This entry records the change in volume per atom, maximum gap near the Fermi level and distance to the site's neighbours of 11 point defects in crystals that contain copper. The values came from PBEsol calculations run in the unnamed plane-wave code.

| crystal | crystal structure | defect | change in volume (%) | max. gap near the Fermi level (eV) | mean distance to neighbours (Å) |
|---|---|---|---|---|---|
| CsCuC2 | P4_2/mmc | P-doped, cell of 32 atoms | 0.6 | 1.232 | 1.628 |
| AlCuO2 | P6_3/mmc | H-doped, cell of 32 atoms | 0.4 | 1.806 | 1.946 |
| CuScO2 | P6_3/mmc | Hf-doped, cell of 32 atoms | 0.6 | 2.173 | 2.096 |
| CuSbS2 | Pnma | Ga-doped, cell of 32 atoms | 0.1 | 0.609 | 2.213 |
| ScGaCu2O4 | P-3m1 | Cd-doped, cell of 32 atoms | 3.5 | 1.311 | 2.234 |
| Cu2S | P4_32_12 | 12.5% P | 0.0 | 0.539 | 2.266 |
| CuPb2TeO6 | I4/m | P-doped, cell of 50 atoms | 4.3 | 0.333 | 2.308 |
| CaCu2S2 | P-3m1 | O-doped, cell of 45 atoms | 0.7 | 1.137 | 2.415 |
| ZnCu2GeS4 | I-42m | 5% Cl | 1.3 | 0.337 | 2.498 |
| Cu2ZnSnSe4 | I-4 | 25% Cd | 5.7 | 0.218 | 2.624 |
| GaCuTe2 | I-42d | Zn-doped, cell of 40 atoms | 1.6 | 0.271 | 2.633 |

The distance to the site's neighbours was largest for Zn-doped GaCuTe2 (2.633 Å) and smallest for P-doped CsCuC2 (1.628 Å). In most cases, a crystal with a larger maximum gap near the Fermi level showed a smaller distance to the site's neighbours.

Against this tendency, the distance to the site's neighbours of Hf-doped CuScO2 (2.096 Å) was larger than that of P-doped CsCuC2 (1.628 Å), even though Hf-doped CuScO2 had the larger maximum gap near the Fermi level (2.173 eV against 1.232 eV). O-doped CaCu2S2 and Cu2S with 12.5% P also went against the trend. O-doped CaCu2S2 had the larger maximum gap near the Fermi level of the two (1.137 eV against 0.539 eV), but its distance to the site's neighbours was larger, at 2.415 Å against 2.266 Å for Cu2S with 12.5% P.